Calculations with vdW-DF-C09 in SIESTA provided the density, volume per atom and formation energy of 7 crystals of space group C2/m that contain tellurium, which are summarized in the table below. The mean atomic mass listed in the table is not a calculated result. It follows directly from the chemical formula.

```
crystal     density (g/cm³)  mean atomic mass (u)  volume per atom (Å³)  formation energy (eV/atom)
BiSbTe4                7.19                   140                  32.4                      −0.070
Pt2RuTe6               9.33                   140                  24.8                      −0.172
Pt2RhTe6               9.38                   140                  24.8                      −0.283
FePTe3                 6.42                    94                  24.3                       0.072
BiSbTe3                7.10                   143                  33.4                      −0.184
Pt2IrTe6              10.01                   150                  24.9                      −0.207
ZrHf2Te2S4             6.15                    92                  25.0                      −1.499
```

At the upper end of the density column stands Pt2IrTe6 with 10.01 g/cm³. At the lower end stands ZrHf2Te2S4 with 6.15 g/cm³. When the crystals are compared pairwise, the one with the higher density mostly has the higher mean atomic mass too.

Not every pair follows the rule. For Pt2RuTe6 the density is 9.33 g/cm³ and for BiSbTe3 it is 7.10 g/cm³, yet the mean atomic mass of Pt2RuTe6 (140 u) is lower than that of BiSbTe3 (143 u). The lower density of BiSbTe3 comes entirely from the room its atoms occupy. Its volume per atom is 33.4 Å³, whereas that of Pt2RuTe6 is 24.8 Å³, and this more than offsets the heavier atoms of BiSbTe3, because density is mean atomic mass divided by volume per atom. The mean density is 6.71 g/cm³ for the crystals outside the group of 3 that contain platinum, and 9.57 g/cm³ within that group.